The table lists the maximum atomic spin moment and density of 7 crystals of space group Pm, calculated with WC in SIESTA 5.4.2.

```
crystal	max. spin moment of an atom (μB)	density (g/cm³)
AlNiCu2Ag	0.2	8.102
Al2Ni2Cu3Ag3	0.2	8.319
Al2Ni2CuAg5	0.4	8.589
Fe3CoB4	1.3	7.191
TiNbV2O8	1.4	4.888
TiV2WO8	1.5	6.177
Mn3CoB4	1.9	6.873
```

In general, the density is lower where the maximum atomic spin moment is larger, although the trend is not strict. The tendency does not hold for Mn3CoB4 compared with TiNbV2O8. Although the maximum atomic spin moment of Mn3CoB4 is larger, 1.9 μB as opposed to 1.4 μB, its density of 6.873 g/cm³ is higher than the 4.888 g/cm³ of TiNbV2O8.